Point defects in crystals that contain zirconium, defect formation energy and outward shift of the neighbours

This table lists the defect formation energy and outward shift of the neighbours of 9 point defects in crystals that contain zirconium, which I calculated with r2SCAN in VASP.

```
crystal    crystal structure                                      defect  defect formation energy (eV)  mean outward shift of neighbours (Å)
ZrSiO                 P4/nmm                Si vacancy, cell of 23 atoms                           1.1                                 -0.16
Zr2Hf3N5                R-3m                Zr vacancy, cell of 29 atoms                           2.1                                  0.06
Zr2Ga                 I4/mcm         Zr-on-Ga antisite, cell of 24 atoms                           0.7                                  0.06
Zr2CS               P6_3/mmc          Zr-on-C antisite, cell of 32 atoms                           9.9                                  0.16
ZrCuSiP               P4/nmm                Si vacancy, cell of 31 atoms                           2.0                                  0.02
ZrHfNbN3                I4mm         Nb-on-Hf antisite, cell of 30 atoms                           1.8                                  0.05
ZrHf3C2N2               Pmm2  Hf vacancy (site 3 of 3), cell of 31 atoms                           4.6                                  0.12
ZrHfTiN3                P3m1                Zr vacancy, cell of 23 atoms                           2.3                                  0.06
ZrNbCN                   R3m                Zr vacancy, cell of 27 atoms                           4.0                                  0.06
```

On the whole, a higher defect formation energy goes with a larger outward shift of the neighbours in this table. The Si vacancy in ZrCuSiP has a higher defect formation energy than the Zr-on-Ga antisite in Zr2Ga (2.0 eV against 0.7 eV), yet its outward shift of the neighbours is smaller (0.02 Å against 0.06 Å). Averaged over the 3 crystals that contain carbon, the defect formation energy is 6.2 eV. For the rest it is 1.7 eV. I find the highest defect formation energy for the Zr-on-C antisite in Zr2CS (9.9 eV) and the lowest defect formation energy for the Zr-on-Ga antisite in Zr2Ga (0.7 eV). Defect energies in this data set refer to neutral defects, with atoms exchanged with the pure elements.